# Data for point defects in crystals that contain zinc: change in volume per atom and distance to the site's neighbours

For 12 point defects in crystals that contain zinc, the change in volume per atom and distance to the site's neighbours were calculated with PET-MAD-S 1.6, using UPET 0.3.1. The values are given in the table below.

| crystal | crystal structure | defect | change in volume (%) | mean distance to neighbours (Å) |
|---|---|---|---|---|
| CdZnS2 | P3m1 | 25% I | 15.84 | 2.8607 |
| Cu2ZnSnS4 | I-42m | Pb-doped, cell of 40 atoms | 3.63 | 2.7752 |
| ZnSiP2 | I-42d | Sb-doped, cell of 32 atoms | 2.06 | 2.4843 |
| Zn6SeS5 | P3m1 | 20% As | 2.02 | 2.4397 |
| Ta4Zn5 | I4/mmm | 10% Ag | 1.26 | 2.8788 |
| ZnGeSb2 | I-42d | Te-doped, cell of 32 atoms | 0.67 | 2.7386 |
| MgZn | P6_3/mmc | 5.56% Al | 0.60 | 2.6873 |
| YZn4Au | P6/mmm | 25% Ag | 0.20 | 2.8990 |
| HfZn2 | cubic Laves | 6.25% Ta | −0.53 | 3.0096 |
| Zn2Cd4Te3Se3 | Cm | 8.33% Al | −0.88 | 2.5076 |
| MgZn4O5 | I-4m2 | 12.5% Al | −1.46 | 1.7973 |
| La2Zn17 | R-3m | Hf-doped, cell of 38 atoms | −2.80 | 3.2229 |

CdZnS2 with 25% I is found to have the largest change in volume per atom in the table (15.84 %), while Hf-doped La2Zn17 has the smallest (−2.80 %). The change in volume per atom and the distance to the site's neighbours do not appear to be related in any clear way here. The 3 crystals that contain sulfur have a mean change in volume per atom of 7.16 %, the others one of −0.10 %.